We ran PBEsol calculations in VASP 6.6.1 for 12 crystals of space group P3m1 that contain boron. The table gives the resulting lattice parameter a and minimum optical phonon frequency for each of them.

```json
[
  {"crystal": "TaSi2B", "a (Å)": 3.45, "min. optical phonon at Γ (cm⁻¹)": 229.84},
  {"crystal": "InBN2", "a (Å)": 3.04, "min. optical phonon at Γ (cm⁻¹)": 175.26},
  {"crystal": "InB3N4", "a (Å)": 2.75, "min. optical phonon at Γ (cm⁻¹)": 111.63},
  {"crystal": "GaB2P3", "a (Å)": 3.39, "min. optical phonon at Γ (cm⁻¹)": 103.21},
  {"crystal": "GaBAsP", "a (Å)": 3.56, "min. optical phonon at Γ (cm⁻¹)": 96.22},
  {"crystal": "AlB2SbP2", "a (Å)": 3.59, "min. optical phonon at Γ (cm⁻¹)": 91.45},
  {"crystal": "GaB2SbP2", "a (Å)": 3.58, "min. optical phonon at Γ (cm⁻¹)": 84.23},
  {"crystal": "TaSn2B", "a (Å)": 3.86, "min. optical phonon at Γ (cm⁻¹)": 71.08},
  {"crystal": "InB2SbP2", "a (Å)": 3.66, "min. optical phonon at Γ (cm⁻¹)": 58.07},
  {"crystal": "In3BN4", "a (Å)": 3.33, "min. optical phonon at Γ (cm⁻¹)": -281.63},
  {"crystal": "Y2GaBN4", "a (Å)": 3.44, "min. optical phonon at Γ (cm⁻¹)": -341.35},
  {"crystal": "YScBN3", "a (Å)": 3.12, "min. optical phonon at Γ (cm⁻¹)": -505.69}
]
```

Knowing the minimum optical phonon frequency of a crystal here does not tell you much about its lattice parameter a. The minimum optical phonon frequency decreases step by step through the series AlB2SbP2 91.45 cm⁻¹, GaB2SbP2 84.23 cm⁻¹, InB2SbP2 58.07 cm⁻¹. Look for negative entries among the phonon frequencies. Each one marks an imaginary frequency, which means the structure would not stay in this form. Not all of these crystals may be possible to make, and calculations of this kind can't tell us which. Some exist only on paper.